For 8 crystals of space group R-3m, we worked out the density and effective hole mass. The method was r2SCAN, and the program was VASP. The table shows the values.

| crystal | density (g/cm³) | hole mass (mₑ) |
|---|---|---|
| SrCa2P2O8 | 3.9 | 2.0 |
| LaMgPO | 4.4 | 0.7 |
| Sc4GaN5 | 4.8 | 0.6 |
| CsLuS2 | 5.5 | 0.5 |
| MgGeO2 | 4.7 | 0.5 |
| CsLuSe2 | 6.2 | 0.4 |
| CsScSe2 | 4.7 | 0.4 |
| ZrPbN2 | 9.1 | 0.3 |

The effective hole mass and the density tend to move in opposite directions. A crystal with a larger effective hole mass usually has a lower density. CsLuS2 and CsScSe2 go against this trend. The effective hole mass of CsLuS2 is larger (0.5 mₑ against 0.4 mₑ). But its density is higher (5.5 g/cm³ against 4.7 g/cm³). Of the crystals in the table, 3 contain oxygen. On average, their density is 4.3 g/cm³. For the remaining ones it is 6.1 g/cm³. Of all the crystals, ZrPbN2 has the highest density (9.1 g/cm³). SrCa2P2O8 has the lowest density (3.9 g/cm³).